# Table of volume per atom and density: crystals of three elements

Listed below are 9 crystals of three elements together with their volume per atom and density. The values come from PBE calculations performed in the unnamed code. The mean atomic mass is not a calculated result but follows directly from the chemical formula.

```
crystal,volume per atom (Å³),mean atomic mass (u),density (g/cm³)
Li4SiN (P-6m2),14.0,12,1.4
GaSi3S2 (P6/mmm),23.7,36,2.5
Ca2PTe (R-3m),28.5,60,3.5
LaSc3S (Pm-3m),25.3,61,4.0
BeCd2S3 (P4/mmm),22.6,55,4.0
Y2AlN3 (P321),14.5,41,4.7
NbAl3Pb (Cmmm),26.1,76,4.9
TaNb3F2 (P6/mmm),27.3,83,5.0
ZrWN2 (R-3m),11.1,76,11.4
```

A higher density usually goes with a higher mean atomic mass in this table. Y2AlN3 and Ca2PTe run counter to this tendency. Y2AlN3 has the higher density of the two, 4.7 g/cm³ against 3.5 g/cm³, but a lower mean atomic mass, 41 u against 60 u. That Ca2PTe is less dense than Y2AlN3 while having heavier atoms is explained by the room those atoms take up. The volume per atom is 28.5 Å³ for Ca2PTe and 14.5 Å³ for Y2AlN3, and density is the ratio of mean atomic mass to volume per atom.